I calculated the surface energy and mean nearest-neighbour distance of 17 films that contain aluminium with PET-OMAD-S, using UPET 0.3.1, and the table lists the results.

| crystal | crystal structure | film | surface energy (J/m²) | mean nearest-neighbour distance (Å) |
|---|---|---|---|---|
| AlIn2Sb3(11-20) | P3m1 | 4.5 Å | 0.4 | 2.71 |
| SrAl2InSb(11-20) | P3m1 | 6.8 Å | 0.5 | 2.87 |
| AlBAs2(11-20) | R3m | 12.8 Å | 0.6 | 2.16 |
| AlGa2In2As5(11-20) | R3m | 6.3 Å | 0.6 | 2.50 |
| Al3GaSbAs3(010) | Cm | 8.1 Å | 0.7 | 2.46 |
| NbAlO4(100) | C2/m | 5.8 Å | 0.7 | 1.84 |
| Al4SbAsP2(010) | Cm | 8.1 Å | 0.7 | 2.39 |
| Al2GaAs3(100) | Imm2 | 6.1 Å | 0.8 | 2.45 |
| HfAl3(111) | Cu3Au type | 21.1 Å | 1.2 | 2.83 |
| Sc4AlN5(010) | Immm | 6.7 Å | 1.3 | 2.15 |
| Al2PtRh(110) | P4/mmm | 6.6 Å | 1.3 | 2.55 |
| TiAl2Ag(110) | P4/mmm | 4.1 Å | 1.5 | 2.73 |
| ScAl3In2N6(10-10) | P31m | 9.8 Å | 1.5 | 1.91 |
| InAlN2(110) | I-42d | 10.0 Å | 1.9 | 1.92 |
| Al4RuOs(110) | C2/m | 8.8 Å | 2.4 | 2.54 |
| Lu2AlGaB8(010) | Amm2 | 9.2 Å | 2.5 | 1.95 |
| TiAlRu2(110) | P4/mmm | 10.7 Å | 2.6 | 2.57 |

In this table the mean nearest-neighbour distance and the surface energy show no clear relation.